## Calculated volume per atom, lattice parameter b and lattice parameter c of crystals of space group Pmmn

The table lists the volume per atom, lattice parameter b and lattice parameter c of 6 crystals of space group Pmmn, all calculated with vdW-DF-C09 in SIESTA 5.4.2.

```json
[
  {"crystal": "HfTiN2", "volume per atom (Å³)": 10.489, "b (Å)": 5.27, "c (Å)": 5.23},
  {"crystal": "HfVN2", "volume per atom (Å³)": 9.976, "b (Å)": 5.30, "c (Å)": 5.07},
  {"crystal": "TiBrN", "volume per atom (Å³)": 17.581, "b (Å)": 3.92, "c (Å)": 8.04},
  {"crystal": "CrClO", "volume per atom (Å³)": 15.386, "b (Å)": 3.83, "c (Å)": 7.60},
  {"crystal": "ZrTiC2", "volume per atom (Å³)": 11.449, "b (Å)": 4.53, "c (Å)": 6.36},
  {"crystal": "ZrHfN2", "volume per atom (Å³)": 11.718, "b (Å)": 5.44, "c (Å)": 5.46}
]
```

In general, a larger volume per atom goes with a larger lattice parameter c in this table. With a volume per atom of 11.718 Å³, ZrHfN2 exceeds ZrTiC2 (11.449 Å³) in this respect, yet the lattice parameter c of ZrHfN2, 5.46 Å, is smaller than that of ZrTiC2, 6.36 Å. At 17.581 Å³, the volume per atom of TiBrN is the largest in the set. That of HfVN2, 9.976 Å³, is the smallest. Averaged over the 3 crystals that contain hafnium, the volume per atom comes to 10.728 Å³. For the others the mean is 14.805 Å³.